### Lattice parameter b, band gap, lattice parameter c and lattice thermal conductivity at 300 K of crystals of space group Amm2

The data set contains 8 crystals of space group Amm2. For each, the lattice parameter b, band gap, lattice parameter c and lattice thermal conductivity at 300 K were calculated with PBEsol, using VASP.

| crystal | b (Å) | band gap (eV) | c (Å) | lattice thermal conductivity at 300 K (W/(m K)) |
|---|---|---|---|---|
| AlGa3P4 | 7.70 | 1.4 | 10.89 | 50.18 |
| Al3InAs4 | 8.18 | 1.1 | 11.55 | 22.52 |
| Al2In2BiAs3 | 8.59 | 0.0 | 12.08 | 6.93 |
| Al4Sb3As | 8.56 | 0.4 | 12.09 | 27.51 |
| AlGa3Sb4 | 8.68 | 0.2 | 12.22 | 27.96 |
| In4SbAs3 | 8.78 | 0.0 | 12.40 | 10.23 |
| Al3InSb4 | 8.85 | 0.8 | 12.49 | 15.55 |
| In4Sb3As | 9.08 | 0.0 | 12.82 | 9.05 |

Values of the lattice thermal conductivity at 300 K lie between 6.93 W/(m K), for Al2In2BiAs3, and 50.18 W/(m K), for AlGa3P4. The band gap and the lattice thermal conductivity at 300 K broadly increase together: where the band gap is larger, the lattice thermal conductivity at 300 K is usually higher. The tendency does not hold for Al3InAs4 and AlGa3Sb4. Although the band gap of Al3InAs4 is larger (1.1 eV compared with 0.2 eV), its lattice thermal conductivity at 300 K, 22.52 W/(m K), is lower than that of AlGa3Sb4, 27.96 W/(m K). For the 5 crystals that contain indium, the lattice thermal conductivity at 300 K averages 12.86 W/(m K). The other crystals average 35.22 W/(m K).